**Calculated surface energy and mean nearest-neighbour distance, films that contain copper**

The table lists surface energy and mean nearest-neighbour distance for 8 films that contain copper. We compute all values with MACE-MPA-0 in MACE 0.3.16.

```
crystal         crystal structure    film  surface energy (J/m²)  mean nearest-neighbour distance (Å)
ZnCuTeS(11-20)                R3m   5.7 Å                  0.345                                 2.35
CuAuBi(100)                P4/nmm   4.2 Å                  0.585                                 2.65
Al2Cu(110)                   Immm   4.5 Å                  0.660                                 2.69
CuP2(001)                  P2_1/c   6.9 Å                  0.874                                 2.19
AlCu(10-11)                  R-3m   7.2 Å                  0.946                                 2.48
Al2Cu3(001)                  C2/m   8.5 Å                  1.391                                 2.51
Al2CuRu(110)               P4/mmm   4.3 Å                  1.656                                 2.57
CoNiCu(110)                  Imm2  10.1 Å                  1.683                                 2.45
```

We find no clear link between the mean nearest-neighbour distance and the surface energy for these crystals. Al2Cu(110) has the largest mean nearest-neighbour distance in the table, at 2.69 Å, and CuP2(001) the smallest, at 2.19 Å.